Listed below are 7 crystals of space group Pm-3m together with their volume per atom, shear modulus and Poisson's ratio, as obtained from calculations with PET-MAD-S 1.6 in UPET. No calculation is involved in the mean atomic mass, which is fixed by the chemical formula.

```
crystal,mean atomic mass (u),volume per atom (Å³),shear modulus (GPa),Poisson's ratio
TlAuPd2,153.55,17.56,14.53,0.4424
Cs3KCl4,72.45,40.46,7.36,0.2878
Li3TlSe3,66.02,24.50,20.87,0.2659
Na3SI,45.59,29.51,12.42,0.2368
Sr3CdF8,43.94,15.36,31.62,0.3271
Li4Mg8GaAg3,38.47,18.05,31.56,0.2216
Ca4SO3,30.05,16.51,66.21,0.2023
```

The crystals Ca4SO3 and Cs3KCl4 mark the two ends of the range in shear modulus, with 66.21 GPa and 7.36 GPa, respectively. The volume per atom and the shear modulus show a broad tendency to run in opposite directions. Crystals with a larger volume per atom mostly have a lower shear modulus. Against this tendency, Li3TlSe3 has a larger volume per atom than TlAuPd2 (24.50 Å³ and 17.56 Å³) but a higher shear modulus (20.87 GPa and 14.53 GPa).